### Memo on surface energy, minimum direct gap and electron affinity of films with (010) faces

This memo covers 15 films with (010) faces. For each one the table gives the surface energy, minimum direct gap and electron affinity, calculated with PBEsol in GPAW 26.7.0.

| crystal | crystal structure | film | surface energy (J/m²) | minimum direct gap (eV) | electron affinity (eV) |
|---|---|---|---|---|---|
| Hg2SeS(010) | Cm | 4.3 Å | 0.2 | 1.5 | 4.070 |
| BaCl2(010) | Pnma | 4.7 Å | 0.2 | 5.7 | 2.146 |
| Ge5Te3S2(010) | Cm | 8.0 Å | 0.3 | 0.8 | 4.111 |
| Mg3ZnCd2Te6(010) | Cm | 13.6 Å | 0.3 | 1.8 | 3.760 |
| NaNO2(010) | Imm2 | 8.1 Å | 0.3 | 1.9 | 4.321 |
| GaCuTeSe(010) | Cc | 12.3 Å | 0.4 | 0.9 | 4.041 |
| CaHgF4(010) | Cmmm | 11.1 Å | 0.4 | 2.0 | 5.123 |
| BiSI(010) | Pnma | 6.2 Å | 0.4 | 1.5 | 4.136 |
| MgGeAs2(010) | Pna2_1 | 8.4 Å | 0.5 | 1.3 | 4.187 |
| SrSO3(010) | P2_1/m | 13.1 Å | 0.6 | 3.8 | 2.011 |
| Al5InAs6(010) | Cm | 6.1 Å | 0.8 | 0.4 | 5.073 |
| TaAlO4(010) | Pbcn | 5.6 Å | 1.0 | 4.4 | 3.143 |
| TiO2(010) | Pbca | 13.8 Å | 1.0 | 2.3 | 5.480 |
| ScAlN2(010) | Pmmn | 6.5 Å | 1.2 | 1.2 | 2.886 |
| Si2GeN4(010) | P2_1/m | 6.0 Å | 2.5 | 1.7 | 4.535 |

Mean surface energy: 1.3 J/m² for the 3 crystals that contain nitrogen, 0.5 J/m² for the others. Electron affinity and surface energy do not appear to be related in any obvious way here.